Calculated mean nearest-neighbour distance and surface energy for films with (100) faces

Listed are 15 films with (100) faces with their mean nearest-neighbour distance and surface energy, all calculated with SevenNet-0 as implemented in SevenNet.

```
crystal,crystal structure,film,mean nearest-neighbour distance (Å),surface energy (J/m²)
Tl2CdSnTe4(100),I-42m,4.3 Å,3.028,0.084
HfWTe8(100),P422,6.6 Å,2.853,-0.015
TiGe2(100),Fddd,3.7 Å,2.608,1.049
Nb2AsP(100),Imm2,10.1 Å,2.541,1.867
Al4CuIr(100),I422,12.1 Å,2.507,1.179
WP(100),Pnma,11.5 Å,2.440,1.653
MnFe5(100),C2/m,13.6 Å,2.398,1.700
NiPtSi(100),I-4m2,7.8 Å,2.362,1.391
Sr2FeCuSO3(100),P4/nmm,5.8 Å,2.154,0.725
TiMo3N2(100),Imm2,4.2 Å,2.049,1.761
Sr2ZrTiO6(100),I4/m,5.7 Å,2.023,0.755
CuSnO2(100),I4mm,3.8 Å,1.998,0.446
ZnSnO3(100),C2/m,18.9 Å,1.985,0.557
MgZn3O4(100),Imm2,6.9 Å,1.954,1.021
IrO2(100),rutile,6.7 Å,1.939,1.123
```

The surface energy of Nb2AsP(100), 1.867 J/m², is the highest surface energy listed, while that of HfWTe8(100), -0.015 J/m², is the lowest surface energy. In this set, mean nearest-neighbour distances and surface energies vary without any clear connection. Similar mean nearest-neighbour distances (2.049 Å for TiMo3N2(100), 2.023 Å for Sr2ZrTiO6(100)) come here with clearly different surface energies, 1.761 J/m² and 0.755 J/m².